Below are the density, shear modulus, bulk modulus and volume per atom of 8 crystals of space group P-4m2, all computed with PBE using CP2K 2026.2.

```
crystal,density (g/cm³),shear modulus (GPa),bulk modulus (GPa),volume per atom (Å³)
ZrTiPd2Sn2,7.69,49.8,116.1,21.22
HfSiC2,7.33,48.3,173.5,13.06
GaInN2,6.31,69.6,140.9,13.98
B2SbAs,5.59,100.1,108.7,16.22
GaInAs2,5.17,30.6,53.7,26.84
SiSn3,4.92,26.4,42.4,32.44
GaAlN2,4.61,109.9,179.8,11.23
GaInP2,4.31,38.9,66.4,23.76
```

In most cases, a crystal with a larger volume per atom has a lower shear modulus. One exception is B2SbAs compared with HfSiC2: a larger volume per atom (16.22 Å³ against 13.06 Å³), but a higher shear modulus (100.1 GPa against 48.3 GPa). At 109.9 GPa, the shear modulus of GaAlN2 is the highest in the table. At 26.4 GPa, that of SiSn3 is the lowest.